### A table of band gap, density of states near the Fermi level and mean nearest-neighbour distance for single layers

We calculated the band gap, density of states near the Fermi level and mean nearest-neighbour distance of 8 single layers with PBEsol, using VASP 6.6.1. The results are shown in the table below.

```
crystal,band gap (eV),DOS within 0.2 eV of the Fermi level (states/eV per atom),mean nearest-neighbour distance (Å)
NaGaSe2,0.0,1.296,2.656
CoBiSbTe4,0.0,0.446,2.825
VFeTe2S2,0.0,0.445,2.368
LaNbSe6,0.0,0.310,2.612
Ga3Au3Te2Se4,0.0,0.252,2.461
Re2Te3S,0.0,0.232,2.521
ZnIn2O4,0.0,0.173,2.040
MoTeO6,0.0,0.158,1.823
```

- There is a tendency in the table: where the mean nearest-neighbour distance is larger, the density of states near the Fermi level is usually higher as well. It is a tendency, not a strict law, so some crystals may not follow it.
- Re2Te3S does not follow this pattern. Its mean nearest-neighbour distance of 2.521 Å is larger than the 2.368 Å of VFeTe2S2, yet its density of states near the Fermi level, 0.232 states/eV per atom, is lower than that of VFeTe2S2 (0.445 states/eV per atom).
- The crystal with the largest mean nearest-neighbour distance is CoBiSbTe4 (2.825 Å), and the one with the smallest mean nearest-neighbour distance is MoTeO6 (1.823 Å).